# Mean nearest-neighbour distance, band gap and formation energy of crystals of space group Fmm2

For 9 crystals of space group Fmm2, the table reports the mean nearest-neighbour distance, band gap and formation energy. These are calculated values: VASP was used with PBEsol throughout. Please keep in mind that the mean atomic mass follows from the formula alone and did not come out of the calculations.

```
crystal      mean nearest-neighbour distance (Å)  band gap (eV)  formation energy (eV/atom)  mean atomic mass (u)
Ag12SnSb3                                  2.911            0.0                        0.00                   111
Au12Pb3Sb                                  2.839            0.0                        0.00                   194
Al4In4Sb7As                                2.659            0.4                       -0.11                    93
NbTl3Se2S2                                 2.600            1.5                       -0.57                   116
GaIn3Sb2As2                                2.597            0.0                       -0.13                   101
Al2Ga2SbAs3                                2.480            0.6                       -0.29                    67
Al2Ga2AsP3                                 2.373            1.3                       -0.45                    45
Hf3SnO8                                    2.030            3.6                       -3.15                    65
TiSi3O8                                    1.632            4.3                       -2.91                    22
```

Looking at the band gap and the formation energy side by side, one tends to fall as the other rises. Al4In4Sb7As and GaIn3Sb2As2 go against this tendency. The band gap of Al4In4Sb7As (0.4 eV) is larger than that of GaIn3Sb2As2 (0.0 eV), yet its formation energy (-0.11 eV/atom) is higher than the formation energy of GaIn3Sb2As2 (-0.13 eV/atom). If the table is split into the 5 crystals that contain antimony and the rest, the mean band gap is 0.2 eV for the first group and 2.7 eV for the second.

As a rule, PBEsol gives band gaps that lie below the measured ones. Not every crystal here is known to be makeable. Calculations like these cannot settle that, and some of the crystals exist only on paper.